### Comparing density and mean nearest-neighbour distance across crystals that contain silicon

Below, the table shows the density and mean nearest-neighbour distance of 17 crystals that contain silicon, as we calculate them with revPBE in VASP.

| crystal | structure | density (g/cm³) | mean nearest-neighbour distance (Å) |
|---|---|---|---|
| Si7Ge | P-4m2 | 2.65 | 2.39 |
| Si5C3 | P-43m | 2.86 | 2.00 |
| Si6GeC | Pm | 2.89 | 2.17 |
| Si3Ge | P2/m | 3.03 | 2.39 |
| SnSiO4 | C2 | 3.10 | 1.77 |
| SiGe | zinc blende | 3.72 | 2.44 |
| SiGe | wurtzite | 3.73 | 2.44 |
| MgSiO3 | R3c | 3.81 | 1.83 |
| Si2Ge3Sn | C222 | 4.36 | 2.50 |
| Si2Ge3Sn | C222_1 | 4.37 | 2.49 |
| SiGe2Sn3 | P3m1 | 4.85 | 2.62 |
| CoSi2 | fluorite | 4.92 | 2.33 |
| Zr3Si3N8 | R-3m | 4.97 | 1.99 |
| Zr2Si3GeN8 | R-3m | 5.04 | 1.97 |
| Si3Pb3N8 | R-3m | 8.02 | 1.94 |
| Ni3IrSi2Ge2 | Pm | 8.55 | 2.36 |
| WSi2 | P6_222 | 9.71 | 2.58 |

The density ranges from 2.65 g/cm³ for Si7Ge up to 9.71 g/cm³ for WSi2. We find no clear connection between the density and the mean nearest-neighbour distance of these crystals.